## Table of net spin moment per atom, volume per atom and density for crystals of space group P6/mmm that contain germanium

The table lists the net spin moment per atom, volume per atom and density of 11 crystals of space group P6/mmm that contain germanium, calculated with PBE in GPAW 26.7.0.

| crystal | net moment per atom (μB) | volume per atom (Å³) | density (g/cm³) |
|---|---|---|---|
| HfFe6Ge6 | 0.845 | 13.821 | 8.774 |
| LuMn6Ge2Sn4 | 0.934 | 16.362 | 8.780 |
| ScMn6Ge2Sn4 | 0.927 | 16.153 | 7.865 |
| TiFe6Ge6 | 0.862 | 13.561 | 7.711 |
| YMn6Ge2Sn4 | 0.938 | 16.524 | 8.029 |
| TiCo6Ge6 | 0.011 | 13.020 | 8.214 |
| HfMn6Ge2Sn4 | 0.948 | 16.090 | 8.956 |
| ZrFe6Ge6 | 0.856 | 13.882 | 7.933 |
| YMn6Ge6 | 0.889 | 14.558 | 7.496 |
| NbFe6Ge6 | 0.904 | 13.651 | 8.082 |
| ScFe6Ge6 | 0.838 | 13.842 | 7.528 |

No crystal here exceeds YMn6Ge2Sn4 in volume per atom, and none falls below TiCo6Ge6. Crystals with a larger volume per atom tend to have a larger net spin moment per atom as well, though not without exception. The tendency does not hold for ZrFe6Ge6 and NbFe6Ge6. Although ZrFe6Ge6 has a larger volume per atom (13.882 Å³, compared with 13.651 Å³), its net spin moment per atom is smaller: 0.856 μB against 0.904 μB. The series TiFe6Ge6 13.561 Å³, ZrFe6Ge6 13.882 Å³, HfFe6Ge6 13.821 Å³ replaces one element by the next one down its group, yet the volume per atom rises at some steps and falls at others. Taking the 4 crystals that contain tin as a group, their mean volume per atom is 16.282 Å³, against 13.762 Å³ for all others.

Some of these crystals exist only on paper, and calculations of this kind do not reveal which of them can be made.